For 12 films that contain molybdenum, the mean nearest-neighbour distance and surface energy were calculated with PET-OMat-S, using UPET. The results are given in the table below.

```
crystal	crystal structure	film	mean nearest-neighbour distance (Å)	surface energy (J/m²)
Ta2W3Mo(010)	Cmm2	9.1 Å	2.72	2.831
Al5Mo(10-10)	P6_322	4.3 Å	2.64	1.826
NbMoAs2(100)	Imm2	6.7 Å	2.57	1.657
NiPtMo(100)	Imm2	6.7 Å	2.55	2.508
WMoSi4(110)	P4/mmm	9.0 Å	2.55	2.016
W2MoSi6(100)	Fmmm	4.6 Å	2.54	2.050
TiMo5(100)	P2/m	5.5 Å	2.53	2.991
RuMoGe2(100)	P2_1	9.8 Å	2.49	1.847
Ta2Mo2AsP3(010)	Cm	6.6 Å	2.45	2.229
WMoN2(11-20)	P6_3/mmc	4.2 Å	2.09	2.099
Ti3MoN2(010)	Imm2	8.4 Å	2.01	1.795
CrMoCN(11-20)	P-6m2	5.5 Å	1.97	2.508
```

Among these crystals, the surface energy of TiMo5(100) is the highest, at 2.991 J/m². That of NbMoAs2(100) is the lowest, at 1.657 J/m². There is no clear tendency linking the surface energy to the mean nearest-neighbour distance here. For WMoSi4(110) and TiMo5(100), the mean nearest-neighbour distance is nearly equal (2.55 Å and 2.53 Å), while the surface energy differs markedly (2.016 J/m² and 2.991 J/m²).